Calculated distance to the site's neighbours and change in volume per atom of point defects in crystals that contain silicon

The following table gathers calculated values of the distance to the site's neighbours and change in volume per atom for 9 point defects in crystals that contain silicon. All of them come from CHGNet 0.3.0 calculations carried out in the chgnet package.

```
crystal   crystal structure                                             defect  mean distance to neighbours (Å)  change in volume (%)
SrHg2Si2               Imm2  12.5% Al, −1.2% biaxial strain in the (001) plane                            2.651                 0.573
VCo2WSi2             Pmc2_1                                             25% Ni                            2.610                 0.245
Co2PdSi6              P-3m1                         Mo-doped, cell of 36 atoms                            2.562                −0.305
SnSiO4                 P2_1                         Ga-doped, cell of 24 atoms                            2.100                 1.169
Si                  diamond                                            1.85% C                            2.021                −1.735
TaSi4C5                P3m1                          B-doped, cell of 40 atoms                            2.016                 0.750
Co4Si3Ge                 R3                                             25% Pt                            2.668                 9.125
SiGe5                    Cm  25% Ga, +1.5% biaxial strain in the (11-20) plane                            2.513                 0.580
Si2GeC               Pmn2_1                                           12.5% Al                            2.014                 1.743
```

The change in volume per atom does not follow the distance to the site's neighbours in any recognisable way across this set. Although SrHg2Si2 with 12.5% Al and Co4Si3Ge with 25% Pt share nearly the same distance to the site's neighbours (2.651 Å versus 2.668 Å), they differ clearly in change in volume per atom, at 0.573 % and 9.125 %.